**Results for crystals that contain tin: transverse speed of sound, mean nearest-neighbour distance, bulk modulus and density**

SevenNet-0 calculations in SevenNet gave the transverse speed of sound, mean nearest-neighbour distance, bulk modulus and density listed here for 15 crystals that contain tin.

<table>
<tr><th>crystal</th><th>transverse speed of sound (km/s)</th><th>mean nearest-neighbour distance (Å)</th><th>bulk modulus (GPa)</th><th>density (g/cm³)</th></tr>
<tr><td>Si5Ge8Sn6C (Pm)</td><td>1.9</td><td>2.44</td><td>55.76</td><td>4.88</td></tr>
<tr><td>SrMoSnO6 (P312)</td><td>2.4</td><td>2.04</td><td>78.99</td><td>4.89</td></tr>
<tr><td>Al3InSn2O8 (Cm)</td><td>2.5</td><td>1.92</td><td>64.99</td><td>4.80</td></tr>
<tr><td>V10Si3Sn3 (P-62m)</td><td>2.7</td><td>2.47</td><td>145.13</td><td>6.49</td></tr>
<tr><td>SiGeSn2N4 (Pma2)</td><td>2.7</td><td>1.92</td><td>89.28</td><td>5.93</td></tr>
<tr><td>CuSi2SnO6 (C2/c)</td><td>2.9</td><td>1.72</td><td>71.47</td><td>4.19</td></tr>
<tr><td>Ba3NbSn2O9 (P-3m1)</td><td>3.3</td><td>2.26</td><td>105.20</td><td>6.55</td></tr>
<tr><td>HfSnO4 (Cmmm)</td><td>3.3</td><td>2.09</td><td>181.63</td><td>7.90</td></tr>
<tr><td>Hf6SiSnO16 (C2/m)</td><td>3.3</td><td>2.01</td><td>205.02</td><td>8.42</td></tr>
<tr><td>VSn3O8 (Immm)</td><td>3.4</td><td>2.02</td><td>171.94</td><td>6.17</td></tr>
<tr><td>BaSrHfSnO6 (R-3m)</td><td>3.5</td><td>2.25</td><td>149.17</td><td>7.11</td></tr>
<tr><td>GeSnO4 (Pmmm)</td><td>3.8</td><td>1.97</td><td>189.83</td><td>6.28</td></tr>
<tr><td>ZrSiGeSnO8 (I-4m2)</td><td>3.9</td><td>1.78</td><td>186.96</td><td>5.19</td></tr>
<tr><td>Mg4SiGeSn2N8 (P1)</td><td>4.0</td><td>1.92</td><td>137.09</td><td>4.41</td></tr>
<tr><td>Al4SiSnO10 (Amm2)</td><td>4.6</td><td>1.84</td><td>184.91</td><td>4.14</td></tr>
</table>

Of the crystals listed, Hf6SiSnO16 had the highest bulk modulus, 205.02 GPa, and Si5Ge8Sn6C the lowest bulk modulus, 55.76 GPa. A tendency showed between bulk modulus and transverse speed of sound: the two mostly rose together.

Against this tendency, Hf6SiSnO16 had a higher bulk modulus than Mg4SiGeSn2N8 (205.02 GPa and 137.09 GPa) but a lower transverse speed of sound (3.3 km/s and 4.0 km/s). HfSnO4 and Al4SiSnO10 had nearly the same bulk modulus (181.63 GPa and 184.91 GPa) but clearly different transverse speed of sound: 3.3 km/s against 4.6 km/s. Of the crystals listed, 3 contain hafnium. Their mean bulk modulus was 178.61 GPa, that of the others 123.46 GPa.